The workflow computed ionisation energy, band gap and electron affinity for 13 films with (110) faces. It used PBE as the method and the unnamed code as the program. The results are collected in the following table.

| crystal | crystal structure | film | ionisation energy (eV) | band gap (eV) | electron affinity (eV) |
|---|---|---|---|---|---|
| In2AsP(110) | I-42d | 17.2 Å | 5.0 | 0.6 | 4.407 |
| CdTe(110) | zinc blende | 14.0 Å | 5.3 | 1.2 | 4.129 |
| InSb(110) | zinc blende | 14.1 Å | 4.5 | 0.4 | 4.112 |
| BP(110) | zinc blende | 6.4 Å | 5.8 | 0.6 | 5.136 |
| C(110) | diamond | 11.4 Å, H-capped | 3.1 | 2.1 | 0.998 |
| CsAu(110) | CsCl type | 6.2 Å | 3.8 | 1.8 | 2.009 |
| CaMgGe(110) | half-Heusler | 19.2 Å | 3.7 | 0.6 | 3.015 |
| SiC(110) | zinc blende | 7.7 Å, H-capped | 5.1 | 2.1 | 3.035 |
| MgO(110) | rock salt | 9.0 Å | 4.7 | 2.0 | 2.642 |
| LiZnP(110) | – | 14 Å, Li at the surface | 4.1 | 1.1 | 2.989 |
| InAs(110) | zinc blende | 10.9 Å | 4.9 | 0.6 | 4.276 |
| InP(110) | zinc blende | 16.9 Å | 5.2 | 0.9 | 4.298 |
| Cs5Br2Cl3(110) | – | 14 Å, Br at the surface | 5.2 | 4.0 | 1.196 |

- The electron affinity and the band gap mostly move in opposite directions. Where the electron affinity is larger, the band gap is usually smaller.
- The tendency does not hold for every pair. For CdTe(110), the electron affinity is larger than for CaMgGe(110) (4.129 eV and 3.015 eV), but the band gap is larger (1.2 eV and 0.6 eV).
- Averaged over the 4 crystals that contain indium, the band gap is 0.6 eV. Averaged over the others, it is 1.7 eV.